The table lists the Drude plasma energy and bulk modulus of 9 crystals of space group P4/mmm, which I calculated with PBEsol in the unnamed plane-wave code.

| crystal | Drude plasma energy (eV) | bulk modulus (GPa) |
|---|---|---|
| Al3AuRu2 | 5.2 | 190.83 |
| TiAlMo2 | 4.7 | 169.08 |
| AgMo3 | 5.0 | 209.18 |
| CuAg2Rh | 5.9 | 161.25 |
| In4CuAu | 7.4 | 71.66 |
| TaRhRu2 | 7.1 | 301.91 |
| Ti3AlCu2 | 4.4 | 133.84 |
| TaNbRu2 | 5.8 | 254.27 |
| AuPd | 6.6 | 190.17 |

In this table I see no clear relation between the Drude plasma energy and the bulk modulus. At the top of the range in bulk modulus is TaRhRu2 with 301.91 GPa, at the bottom In4CuAu with 71.66 GPa. With a Drude plasma energy of 5.9 eV for CuAg2Rh and 5.8 eV for TaNbRu2, the two are close, yet the bulk modulus differs clearly: 161.25 GPa against 254.27 GPa.